For 10 crystals with the wurtzite structure, the minimum direct gaps were computed at the G0W0@PBE level with ABINIT 10.8.3. The results are collected in the table. Prior to these calculations, all structures were relaxed using PBE. The mean atomic mass given in the table is derived from the formula, not from the calculations.

```
crystal  minimum direct gap (eV)  mean atomic mass (u)
BN                        10.114                 12.41
AlN                        5.499                 20.49
LiCl                       8.829                 21.20
CuCl                       1.282                 49.50
GaP                        1.895                 50.35
CdS                        2.106                 72.23
AlSb                       1.444                 74.37
CdSe                       1.149                 95.69
ZnTe                       1.760                 96.49
CdTe                       1.296                120.00
```

The minimum direct gap is mostly smaller where the mean atomic mass is higher. An exception is formed by ZnTe and CuCl: the mean atomic mass of ZnTe (96.49 u) is higher than that of CuCl (49.50 u), yet its minimum direct gap (1.760 eV) is larger than that of CuCl (1.282 eV). The tendency is likewise not followed by CdTe and CdSe. The higher mean atomic mass is found for CdTe (120.00 u, compared with 95.69 u for CdSe), while the minimum direct gap of CdTe, 1.296 eV, is larger than that of CdSe, 1.149 eV. No monotonic change of the minimum direct gap is observed down the group in the series CdS 2.106 eV, CdSe 1.149 eV, CdTe 1.296 eV, in which only one element is changed.